# Calculated volumes per atom for crystals of space group I4_1/amd

Using the unnamed code with r2SCAN, the volumes per atom of 9 crystals of space group I4_1/amd were calculated, and they are listed in the following table. The mean atomic mass in the table is not a calculated result but follows directly from the formula.

```json
[
  {"crystal": "MgH2", "volume per atom (Å³)": 11.2, "mean atomic mass (u)": 8.8},
  {"crystal": "C", "volume per atom (Å³)": 5.6, "mean atomic mass (u)": 12.0},
  {"crystal": "Co", "volume per atom (Å³)": 10.9, "mean atomic mass (u)": 58.9},
  {"crystal": "As2S", "volume per atom (Å³)": 20.0, "mean atomic mass (u)": 60.6},
  {"crystal": "Mo2N", "volume per atom (Å³)": 12.0, "mean atomic mass (u)": 68.6},
  {"crystal": "As2Se", "volume per atom (Å³)": 21.6, "mean atomic mass (u)": 76.3},
  {"crystal": "As2Te", "volume per atom (Å³)": 24.3, "mean atomic mass (u)": 92.5},
  {"crystal": "Rh", "volume per atom (Å³)": 15.2, "mean atomic mass (u)": 102.9},
  {"crystal": "AuCl", "volume per atom (Å³)": 25.9, "mean atomic mass (u)": 116.2}
]
```

Among these crystals, the volume per atom is largest for AuCl (25.9 Å³) and smallest for C (5.6 Å³). Crystals with a larger volume per atom mostly have a higher mean atomic mass as well. An exception is As2Se, whose volume per atom of 21.6 Å³ is larger than that of Rh (15.2 Å³), while its mean atomic mass, 76.3 u, is lower than that of Rh, 102.9 u. Taking the 3 crystals that contain arsenic separately, their mean volume per atom is 22.0 Å³, compared with 13.5 Å³ for the remaining crystals.